The following table covers 10 films that contain phosphorus. It shows their calculated surface energy, minimum direct gap and mean nearest-neighbour distance, obtained with PBE in the unnamed plane-wave code.

```
crystal	crystal structure	film	surface energy (J/m²)	minimum direct gap (eV)	mean nearest-neighbour distance (Å)
AuPS4(100)	I-4	16.4 Å	-0.267	0.3	2.122
In2BSb2P(11-20)	P3m1	8.4 Å	0.256	0.6	2.426
In4As2PN(010)	Cm	10.3 Å	0.417	0.5	2.385
InB3Sb2P2(11-20)	R3m	9.3 Å	0.525	0.6	2.123
Al4SbAsP2(11-20)	R3m	10.1 Å	0.625	0.8	2.413
Al2PN(11-20)	P3m1	5.2 Å	0.668	1.6	1.974
Ga5AsP4(11-20)	R3m	7.9 Å	0.683	1.6	2.370
Al4GaAs4P(11-20)	R3m	8.0 Å	0.691	1.5	2.426
Al6As5P(10-10)	P31m	6.0 Å	0.703	1.4	2.432
AlBPN(11-20)	P3m1	6.3 Å	1.229	1.9	1.698
```

Sorting the rows by surface energy reveals a pattern. Crystals whose surface energy is higher tend to have a minimum direct gap that is larger, though not in every case. The tendency does not hold everywhere. Take Al6As5P(10-10) and Al2PN(11-20). The surface energy of Al6As5P(10-10) is 0.703 J/m² and that of Al2PN(11-20) is 0.668 J/m², so Al6As5P(10-10) has the higher surface energy. Even so, the minimum direct gap of Al6As5P(10-10) is smaller than that of Al2PN(11-20), 1.4 eV compared with 1.6 eV. The largest minimum direct gap in this set belongs to AlBPN(11-20), and the smallest minimum direct gap belongs to AuPS4(100). Their values are 1.9 eV and 0.3 eV. It helps to look at a subset. Among the crystals, 3 contain indium. Their mean minimum direct gap is 0.6 eV, against 1.3 eV for the remaining ones.